## Values of band gaps for a set of crystals of space group P6_3mc

Here are 13 crystals of space group P6_3mc with their band gaps, calculated with r2SCAN using VASP 6.6.1. For the geometries, I used structures relaxed with PBE. As for the mean atomic mass, that is taken from the formula rather than calculated.

| crystal | band gap (eV) | mean atomic mass (u) |
|---|---|---|
| SiGe | 0.480 | 50 |
| Al3GaP4 | 1.788 | 34 |
| AlGa2N3 | 2.773 | 35 |
| AlGa2Sb3 | 0.369 | 89 |
| AlGa2Bi3 | 0.000 | 132 |
| SiGe3 | 0.388 | 61 |
| HfTaC2 | 0.000 | 96 |
| AlGa2P3 | 1.730 | 43 |
| HfC | 1.102 | 95 |
| HgS | 0.000 | 116 |
| AlGa2As3 | 0.956 | 65 |
| YAuSn | 0.000 | 135 |
| Cd4Te3Se | 1.021 | 114 |

In the series AlGa2N3 2.773 eV, AlGa2P3 1.730 eV, AlGa2As3 0.956 eV, AlGa2Sb3 0.369 eV, AlGa2Bi3 0.000 eV, only one element changes, moving down its group, and the band gap goes down every time. Where the band gap is larger, the mean atomic mass tends to be lower. HfC and SiGe go the other way. The band gap is 1.102 eV for HfC and 0.480 eV for SiGe, so larger for HfC, but the mean atomic mass of HfC is higher, 95 u against 50 u. The same goes for Cd4Te3Se compared with AlGa2Sb3. Its band gap is larger, 1.021 eV versus 0.369 eV, but its mean atomic mass, at 114 u, is higher than the 89 u of AlGa2Sb3. Taking the 6 crystals that contain gallium, the mean band gap is 1.269 eV, against 0.427 eV for the rest.